Below are the distance to the site's neighbours and density of states near the Fermi level of 13 copper-doped crystals. Every value was computed with r2SCAN using the unnamed plane-wave code.

```
crystal	crystal structure	defect	mean distance to neighbours (Å)	DOS within 0.4 eV of the Fermi level (states/eV per atom)
NiPdSiGe	P2_1	Cu-doped, cell of 32 atoms	2.58	0.33
PtMo3	Pm-3n	Cu-doped, cell of 32 atoms	2.74	0.92
RuSi	CsCl type	Cu-doped, cell of 32 atoms	2.51	0.21
NiTe	NiAs type	Cu-doped, +0.5% biaxial strain in the (0001) plane, cell of 32 atoms	2.70	0.60
Co2NiSi6	I4/mmm	Cu-doped, cell of 36 atoms	2.37	0.20
W	bcc	Cu-doped, cell of 32 atoms	2.74	0.43
Nb3Pt	Pm-3n	Cu-doped, cell of 32 atoms	2.85	1.01
ThAl2Au2	P4/nmm	Cu-doped, cell of 30 atoms	2.46	0.38
AuPt	WC type	Cu-doped, cell of 36 atoms	2.80	0.51
Sn	diamond	Cu-doped, cell of 32 atoms	2.52	0.27
ThNi	Pnma	Cu-doped, cell of 32 atoms	2.93	0.87
NiSi	Pmmn	Cu-doped, cell of 32 atoms	2.50	0.29
MnNi	CsCl type	Cu-doped, cell of 32 atoms	2.54	0.44
```

- In this set, Cu-doped Co2NiSi6 has the lowest density of states near the Fermi level, at 0.20 states/eV per atom, and Cu-doped Nb3Pt the highest density of states near the Fermi level, at 1.01 states/eV per atom.
- The distance to the site's neighbours and the density of states near the Fermi level go roughly together in this table, in that a larger distance to the site's neighbours usually comes with a higher density of states near the Fermi level.
- Comparing Cu-doped Sn and Cu-doped ThAl2Au2 shows an exception. The distance to the site's neighbours is larger for Cu-doped Sn (2.52 Å) than for Cu-doped ThAl2Au2 (2.46 Å). The density of states near the Fermi level, however, is lower for Cu-doped Sn (0.27 states/eV per atom) than for Cu-doped ThAl2Au2 (0.38 states/eV per atom).